Net spin moment per atom, mean nearest-neighbour distance, density of states near the Fermi level and degree of spin polarisation near the Fermi level of crystals of space group Imm2

I ran PBE calculations in VASP for 6 crystals of space group Imm2. The table gives the resulting net spin moment per atom, mean nearest-neighbour distance, density of states near the Fermi level and degree of spin polarisation near the Fermi level for each of them.

| crystal | net moment per atom (μB) | mean nearest-neighbour distance (Å) | DOS within 0.2 eV of the Fermi level (states/eV per atom) | degree of spin polarisation (%) |
|---|---|---|---|---|
| MgHfFe2Pt2 | 0.806 | 2.6201 | 0.726 | 29.98 |
| CoNi2Cu4 | 0.318 | 2.4827 | 1.047 | 59.04 |
| ZnCu3O4 | 0.122 | 1.9827 | 0.542 | 17.07 |
| Zn2CuO3 | 0.160 | 1.9795 | 0.584 | 72.02 |
| CoCu3Ag | 0.328 | 2.5391 | 0.899 | 64.59 |
| FeNiPt | 1.247 | 2.5961 | 0.825 | 48.52 |

On the whole, net spin moment per atom rises with mean nearest-neighbour distance in this table, though not in every case. Compare MgHfFe2Pt2 with FeNiPt: with mean nearest-neighbour distance values of 2.6201 Å and 2.5961 Å, the mean nearest-neighbour distance of MgHfFe2Pt2 is larger. Its net spin moment per atom, however, is smaller, at 0.806 μB against 1.247 μB. No crystal in the table has a mean nearest-neighbour distance above that of MgHfFe2Pt2 (2.6201 Å) or below that of Zn2CuO3 (1.9795 Å).